Below are the volume per atom, formation energy and band gap of 13 crystals that contain oxygen. All values were calculated with N12 using VASP.

```
crystal      structure  volume per atom (Å³)  formation energy (eV/atom)  band gap (eV)
Ba2SO             Pmma                 25.38                       -2.07           1.48
SrO        zinc blende                 21.30                       -2.47           2.62
Bi2SeO2         I4/mmm                 18.29                       -1.01           0.42
Na2O            rutile                 16.35                       -1.07           1.09
BaCu3O4           Cmmm                 14.82                       -1.05           0.00
As2SeO2         I4/mmm                 13.77                       -0.48           0.00
Ca3NbVO8            Cm                 13.72                       -2.79           3.42
AlInAu2O4         R-3m                 12.69                       -1.31           0.19
Sr2LiRuO6         I4/m                 11.75                       -1.81           0.00
MgHfO3             R3c                 11.00                       -3.17           5.48
Zr2GeSnO8          I-4                 10.79                       -2.55           3.77
TiZn2SnO6           R3                 10.62                       -1.95           2.74
BeCu3O4          P-43m                  9.83                       -0.93           0.00
```

As a rule, a larger band gap goes with a lower formation energy in this table, though not in every case. Compared with Sr2LiRuO6, Bi2SeO2 has the larger band gap (0.42 eV against 0.00 eV), yet its formation energy, at -1.01 eV/atom against -1.81 eV/atom, is higher.